### Films that contain arsenic: calculated electron affinity, ionisation energy and band gap

The electron affinity, ionisation energy and band gap of 20 films that contain arsenic were calculated with PBEsol, using GPAW, and are collected in the table. Geometries were taken from a prior relaxation with r2SCAN.

<table>
<tr><th>crystal</th><th>crystal structure</th><th>film</th><th>electron affinity (eV)</th><th>ionisation energy (eV)</th><th>band gap (eV)</th></tr>
<tr><td>Al2Ga2AsP3(010)</td><td>Cm</td><td>7.9 Å</td><td>4.16</td><td>5.416</td><td>1.256</td></tr>
<tr><td>AlInAsP(11-20)</td><td>P3m1</td><td>8.2 Å</td><td>3.71</td><td>5.402</td><td>1.690</td></tr>
<tr><td>Al2GaAsP2(010)</td><td>Imm2</td><td>9.8 Å</td><td>4.48</td><td>5.325</td><td>0.843</td></tr>
<tr><td>Ga3In2As5(010)</td><td>Cm</td><td>4.1 Å</td><td>3.51</td><td>5.124</td><td>1.618</td></tr>
<tr><td>GaAlAs2(100)</td><td>Pmn2_1</td><td>8.0 Å</td><td>4.02</td><td>5.121</td><td>1.101</td></tr>
<tr><td>AlGa3As3P(010)</td><td>Cm</td><td>9.9 Å</td><td>4.25</td><td>5.080</td><td>0.828</td></tr>
<tr><td>BeSiAs2(110)</td><td>I-42d</td><td>15.1 Å</td><td>4.65</td><td>5.079</td><td>0.429</td></tr>
<tr><td>Ga2In2SbAs3(010)</td><td>Cm</td><td>4.2 Å</td><td>3.54</td><td>5.055</td><td>1.514</td></tr>
<tr><td>In2AsN(100)</td><td>Pmn2_1</td><td>3.9 Å</td><td>3.31</td><td>5.024</td><td>1.716</td></tr>
<tr><td>AlGa2Sb2As(11-20)</td><td>P3m1</td><td>4.2 Å</td><td>3.55</td><td>4.991</td><td>1.441</td></tr>
<tr><td>Ga6As5P(010)</td><td>Cm</td><td>17.9 Å</td><td>4.01</td><td>4.895</td><td>0.889</td></tr>
<tr><td>Al2GaSb2As(010)</td><td>Imm2</td><td>6.4 Å</td><td>4.69</td><td>4.865</td><td>0.172</td></tr>
<tr><td>GaAs(110)</td><td>zinc blende</td><td>14.3 Å</td><td>4.10</td><td>4.864</td><td>0.763</td></tr>
<tr><td>Ga4Sb3As(010)</td><td>Cm</td><td>4.3 Å</td><td>3.67</td><td>4.822</td><td>1.147</td></tr>
<tr><td>In2SbAs(11-20)</td><td>R3m</td><td>6.7 Å</td><td>4.37</td><td>4.709</td><td>0.344</td></tr>
<tr><td>GaIn2SbAs2(010)</td><td>Cm</td><td>8.6 Å</td><td>3.75</td><td>4.701</td><td>0.953</td></tr>
<tr><td>Ga3InSb2As2(11-20)</td><td>P3m1</td><td>10.7 Å</td><td>3.98</td><td>4.650</td><td>0.667</td></tr>
<tr><td>BiAsSe(110)</td><td>Pnma</td><td>7.0 Å</td><td>4.16</td><td>4.513</td><td>0.356</td></tr>
<tr><td>Al2InBi2As(010)</td><td>Cm</td><td>8.9 Å</td><td>3.65</td><td>4.401</td><td>0.752</td></tr>
<tr><td>TiRhAs(110)</td><td>half-Heusler</td><td>8.2 Å</td><td>4.08</td><td>4.235</td><td>0.153</td></tr>
</table>

A larger band gap generally goes with a smaller electron affinity in this set. Al2Ga2AsP3(010) and Al2InBi2As(010) depart from this tendency. Al2Ga2AsP3(010) has the larger band gap (1.256 eV against 0.752 eV), yet its electron affinity (4.16 eV) is larger than that of Al2InBi2As(010) (3.65 eV). The electron affinity of Al2GaSb2As(010), 4.69 eV, is the largest electron affinity in the set. At the other end lies In2AsN(100), with 3.31 eV.